## Calculated values of density of states near the Fermi level and work function for films with (001) faces that contain carbon

This brief records the density of states near the Fermi level and work function calculated for 6 films with (001) faces that contain carbon. All values came from LDA calculations run in VASP. The geometries came from an earlier relaxation with PBEsol.

```
crystal       crystal structure                    film  DOS within 0.2 eV of the Fermi level (states/eV per atom)  work function (eV)
Ti4Si3C(001)                  –  10 Å, C at the surface                                                       0.76                3.43
TaNb2C3(001)             I4/mmm                  13.4 Å                                                       0.32                3.92
TiTa2C3(001)             I4/mmm                  13.2 Å                                                       0.33                3.93
ZrC(001)              rock salt                  14.0 Å                                                       0.17                4.29
HfC(001)              rock salt                  16.1 Å                                                       0.13                4.47
TiC(001)              rock salt                   8.6 Å                                                       0.18                4.78
```

The density of states near the Fermi level was highest for Ti4Si3C(001), with 0.76 states/eV per atom, and lowest for HfC(001), with 0.13 states/eV per atom. Where the density of states near the Fermi level was higher, the work function was usually smaller.

Against this, TiTa2C3(001) had a higher density of states near the Fermi level than TaNb2C3(001) (0.33 states/eV per atom and 0.32 states/eV per atom), while its work function was larger (3.93 eV and 3.92 eV). The mean density of states near the Fermi level was 0.42 states/eV per atom for the 3 crystals that contain titanium and 0.21 states/eV per atom for all other entries.